The table lists the calculated mean nearest-neighbour distance and surface energy of 15 films with (11-20) faces, obtained at the PET-MAD-S 1.6+D3(BJ) level with UPET 0.3.1.

```
crystal            crystal structure    film  mean nearest-neighbour distance (Å)  surface energy (J/m²)
AlGa4As5(11-20)                  R3m   6.0 Å                               2.4306                    0.9
CdZnS2(11-20)                    R3m  11.8 Å                               2.3447                    0.6
GaIn3N4(11-20)                   R3m   3.4 Å                               1.9604                    1.4
GaAlAs2(11-20)                  P3m1   4.0 Å                               2.3976                    0.7
BiSb(11-20)                      R3m   4.4 Å                               2.9686                    0.4
ZnSiN2(11-20)                   P3m1   9.1 Å                               1.7535                    1.4
ZnS(11-20)                    P6_3mc   9.5 Å                               2.2772                    0.7
CsRbTiF6(11-20)                 P3m1   6.0 Å                               2.0726                    0.4
Ga2InSbAs2(11-20)               P3m1   8.5 Å                               2.5166                    0.6
ZnGaPS(11-20)                    R3m   5.7 Å                               2.2933                    0.9
AlIn4Sb2P3(11-20)                R3m   4.3 Å                               2.5032                    0.6
Zn2TeSe(11-20)                  P3m1   4.1 Å                               2.4300                    0.4
Al4GaAsP4(11-20)                 R3m   7.8 Å                               2.3363                    1.1
Al2CS(11-20)                    P3m1   8.6 Å                               1.9947                    1.4
ZnCd2Te3(11-20)                 P3m1   4.6 Å                               2.6674                    0.3
```

At one end of the range was BiSb(11-20), with a mean nearest-neighbour distance of 2.9686 Å. At the other was ZnSiN2(11-20), with 1.7535 Å. Where the surface energy was higher, the mean nearest-neighbour distance was usually smaller. The tendency did not hold for AlGa4As5(11-20) and CsRbTiF6(11-20). Although AlGa4As5(11-20) had the higher surface energy, 0.9 J/m² against 0.4 J/m², its mean nearest-neighbour distance was larger (2.4306 Å against 2.0726 Å).